### Table: maximum zone-centre phonon frequency without LO shift, minimum optical phonon frequency, band gap and bulk modulus of crystals of space group P-3m1 that contain selenium

We look at 13 crystals of space group P-3m1 that contain selenium. Their maximum zone-centre phonon frequency without LO shift, minimum optical phonon frequency, band gap and bulk modulus were calculated with PBEsol. The code was VASP.

| crystal | max. phonon at Γ, no LO shift (cm⁻¹) | min. optical phonon at Γ (cm⁻¹) | band gap (eV) | bulk modulus (GPa) |
|---|---|---|---|---|
| Y2SeO2 | 455.1 | 138.9 | 2.03 | 118.9 |
| CsAu3Se2 | 247.2 | 36.9 | 1.46 | 13.4 |
| Gd2SeO2 | 432.5 | 104.3 | 1.30 | 115.2 |
| RbAu3Se2 | 247.1 | 36.1 | 1.07 | 15.8 |
| Y2Se3 | 205.5 | 76.3 | 1.01 | 60.6 |
| KAu3Se2 | 247.3 | 39.5 | 0.84 | 17.6 |
| Pb3TeSe2 | 142.0 | 44.8 | 0.34 | 50.5 |
| CdPb2Se3 | 152.7 | 51.2 | 0.34 | 59.4 |
| Ce2ZrSe6 | 205.1 | 29.8 | 0.00 | 72.0 |
| Cd3TeSe2 | 155.6 | 43.0 | 0.00 | 65.8 |
| PdPtSe2 | 179.8 | 56.2 | 0.00 | 137.3 |
| GePb2Se3 | 166.7 | 15.9 | 0.00 | 57.2 |
| FeNiSe2 | 231.5 | 75.0 | 0.00 | 147.8 |

As a rule, a higher maximum zone-centre phonon frequency without LO shift comes with a larger band gap. The rule is not strict. The tendency does not hold for Ce2ZrSe6 and Pb3TeSe2. The maximum zone-centre phonon frequency without LO shift is 205.1 cm⁻¹ for Ce2ZrSe6 and 142.0 cm⁻¹ for Pb3TeSe2. The band gap is 0.00 eV for Ce2ZrSe6 and 0.34 eV for Pb3TeSe2, so smaller for Ce2ZrSe6. Consider KAu3Se2 0.84 eV, RbAu3Se2 1.07 eV, CsAu3Se2 1.46 eV. Here the band gap increases with each step down the group.